The table below lists ionisation energy and electron affinity for 15 sheets that contain titanium. All values are calculated, using HSE06 in VASP. Before these runs, the structures were relaxed with a different method, r2SCAN.

```
crystal      ionisation energy (eV)  electron affinity (eV)
ZrTiSn2S8                      7.10                    6.06
TiSnS4                         7.00                    6.09
TiSeS                          6.95                    5.51
Zr3TiS8                        6.88                    5.24
Zr2HfTiS8                      6.86                    5.21
ZrHf2TiS8                      6.84                    5.18
Hf3TiS8                        6.83                    5.15
TiBr3                          6.78                    4.29
HfTiS4                         6.66                    5.32
Ti2W2MoS10                     6.50                    6.04
TiS2                           6.26                    5.43
HfTiSe2S2                      6.04                    5.14
HfTiSe4                        5.77                    5.09
TiS3                           5.77                    4.65
TiPt2TeSe4S                    5.21                    4.46
```

Crystals with a larger electron affinity mostly have a higher ionisation energy as well. It's a tendency, not a rule. The trend breaks for Ti2W2MoS10 and Zr2HfTiS8. Their electron affinities are 6.04 eV and 5.21 eV, their ionisation energies 6.50 eV and 6.86 eV. So Ti2W2MoS10 has the larger electron affinity but a lower ionisation energy. Of these crystals, 4 contain selenium. Their mean ionisation energy is 5.99 eV, against 6.68 eV for the rest. The ionisation energy ranges from 5.21 eV for TiPt2TeSe4S to 7.10 eV for ZrTiSn2S8.